### Calculated Fermi velocity and density of crystals that contain gold

The table lists 6 crystals that contain gold with their Fermi velocity and density, calculated with r2SCAN in the unnamed plane-wave code.

<table>
<tr><th>crystal</th><th>structure</th><th>mean Fermi velocity (×10⁵ m/s)</th><th>density (g/cm³)</th></tr>
<tr><td>Au2PtIr</td><td>P-6m2</td><td>3.35</td><td>20.1</td></tr>
<tr><td>CuAu2</td><td>I4/mmm</td><td>11.05</td><td>16.3</td></tr>
<tr><td>Au3Bi</td><td>Fm-3m</td><td>11.05</td><td>16.1</td></tr>
<tr><td>CuAuSnBi</td><td>P3m1</td><td>8.42</td><td>11.0</td></tr>
<tr><td>Zn2Au</td><td>antifluorite</td><td>11.77</td><td>10.0</td></tr>
<tr><td>AlAuTe2</td><td>R-3m</td><td>7.27</td><td>8.2</td></tr>
</table>

Sorting by the Fermi velocity gives no clear ordering of the density. The density ranges from 8.2 g/cm³ for AlAuTe2 to 20.1 g/cm³ for Au2PtIr.